For each of the 11 crystals that contain yttrium below, the minimum direct gap and effective hole mass were calculated with PBEsol, using VASP.

| crystal | structure | minimum direct gap (eV) | hole mass (mₑ) |
|---|---|---|---|
| YOF | R-3m | 4.9 | 2.622 |
| Y2Si2O7 | C2/m | 4.8 | 2.507 |
| LaY3O6 | R3 | 4.5 | 1.769 |
| YSb5O12 | R-3m | 3.3 | 1.401 |
| YScGa4N6 | Cm | 2.7 | 1.458 |
| LiY3TeSeS3 | P-6 | 1.6 | 0.787 |
| Y2Al2InN5 | R3m | 1.3 | 0.625 |
| YGa7P8 | P3m1 | 1.1 | 0.328 |
| YCuSe2 | P2_1/c | 0.8 | 0.290 |
| YSc2InN4 | P1 | 0.7 | 0.380 |
| YSc3Al2N6 | Pmm2 | 0.4 | 0.385 |

- The largest minimum direct gap here belongs to YOF (4.9 eV), and the smallest to YSc3Al2N6 (0.4 eV).
- Crystals with a larger minimum direct gap generally have a larger effective hole mass as well, though not without exception.
- The tendency does not hold for YGa7P8 and YSc3Al2N6. Although YGa7P8 has a larger minimum direct gap (1.1 eV, against 0.4 eV for YSc3Al2N6), its effective hole mass of 0.328 mₑ is smaller than the 0.385 mₑ of YSc3Al2N6.